Calculated values of mean nearest-neighbour distance and surface energy for films that contain ruthenium

Calculations with PET-MAD-S 1.6 in UPET 0.3.1 yield the mean nearest-neighbour distance and surface energy for 18 films that contain ruthenium. These values make up the table.

| crystal | crystal structure | film | mean nearest-neighbour distance (Å) | surface energy (J/m²) |
|---|---|---|---|---|
| VRuO4(010) | Cmmm | 9.9 Å | 1.860 | 0.88 |
| TiRuGe(001) | P4/nmm | 18.2 Å | 2.576 | 0.95 |
| CoNiRuGe6(11-20) | P3m1 | 8.1 Å | 2.389 | 1.00 |
| LaPdRuSn2(100) | I-4m2 | 8.9 Å | 2.670 | 1.04 |
| NiRuSi4(101) | P4/mmm | 6.4 Å | 2.317 | 1.22 |
| Al3Ru2(001) | I4/mmm | 14.3 Å | 2.529 | 1.46 |
| Zn3Ru(100) | I4/mmm | 3.7 Å | 2.502 | 1.53 |
| Ru2SiGe(001) | P2_1 | 14.3 Å | 2.398 | 2.34 |
| TiAl5Ru6(010) | Cmmm | 19.0 Å | 2.575 | 2.36 |
| TiTaRu2(110) | P4/mmm | 4.3 Å | 2.540 | 2.39 |
| NbAlRu2(110) | P4/mmm | 8.8 Å | 2.604 | 2.55 |
| RhRu2(001) | C2/c | 10.6 Å | 2.593 | 2.66 |
| TiRu(110) | CsCl type | 10.8 Å | 2.598 | 2.79 |
| Ru2B3(10-10) | P6_3/mmc | 7.5 Å | 1.999 | 2.86 |
| TaVRu2(110) | P4/mmm | 6.2 Å | 2.591 | 2.91 |
| NbAl2Ru3(10-10) | P-3m1 | 11.3 Å | 2.572 | 2.93 |
| RhRu(11-20) | WC type | 6.7 Å | 2.574 | 3.05 |
| TiNbAl2Ru4(10-10) | R-3m | 3.7 Å | 2.449 | 3.05 |

- Among these crystals, LaPdRuSn2(100) reaches the largest mean nearest-neighbour distance. The crystal with the smallest mean nearest-neighbour distance is VRuO4(010).
- In these data, the surface energy and the mean nearest-neighbour distance appear unrelated.
- Similar surface energies need not mean similar mean nearest-neighbour distances. For Ru2B3(10-10) and TaVRu2(110) the surface energy is 2.86 J/m² and 2.91 J/m², while the mean nearest-neighbour distance is 1.999 Å and 2.591 Å.